**Crystals that contain gallium: calculated shear modulus and maximum zone-centre phonon frequency without LO shift**

This table lists 15 crystals that contain gallium together with their shear modulus and maximum zone-centre phonon frequency without LO shift, each computed with PET-OMat-S as implemented in UPET.

```
crystal             shear modulus (GPa)  max. phonon at Γ, no LO shift (cm⁻¹)
Li2GaNi3 (R-3m)                   48.12                                 356.6
Ga3Ge2 (P4/mbm)                   17.06                                 193.5
V3Ga3N8 (Pm)                      45.14                                 900.3
Mn3GaFe3Bi (P-6m2)                40.99                                 253.9
Al3GaB2N6 (P31m)                 137.11                                 913.1
Mn2GaCoN (P4/mmm)                 77.38                                 609.0
GaBAsP (Pmm2)                     64.53                                 621.0
GaIn5Sb6 (P3m1)                   19.05                                 187.2
Ga2Co (P4/mmm)                    52.73                                 231.3
Ga4In4SbAs7 (Amm2)                28.01                                 236.0
MnGa4FeO8 (F-43m)                 56.09                                 663.9
Al2Ga3In3P8 (P3m1)                39.05                                 437.9
Li4GaNi5 (P4/m)                   36.07                                 479.8
AlGa5As6 (C222)                   38.80                                 345.3
GaIn3Sb4 (R3m)                    18.10                                 191.3
```

Al3GaB2N6 shows the highest maximum zone-centre phonon frequency without LO shift of the set (913.1 cm⁻¹). At the other end lies GaIn5Sb6, with 187.2 cm⁻¹. On the whole, the data show a positive tendency, with a higher shear modulus mostly found alongside a higher maximum zone-centre phonon frequency without LO shift. Comparing Li4GaNi5 with Ga2Co illustrates a departure from the trend. With a maximum zone-centre phonon frequency without LO shift of 479.8 cm⁻¹ against 231.3 cm⁻¹, Li4GaNi5 might be expected to follow the pattern, yet its shear modulus of 36.07 GPa is lower than the 52.73 GPa found for Ga2Co. Despite an almost identical maximum zone-centre phonon frequency without LO shift, at 900.3 cm⁻¹ for V3Ga3N8 and 913.1 cm⁻¹ for Al3GaB2N6, the two crystals differ markedly in shear modulus: 45.14 GPa against 137.11 GPa.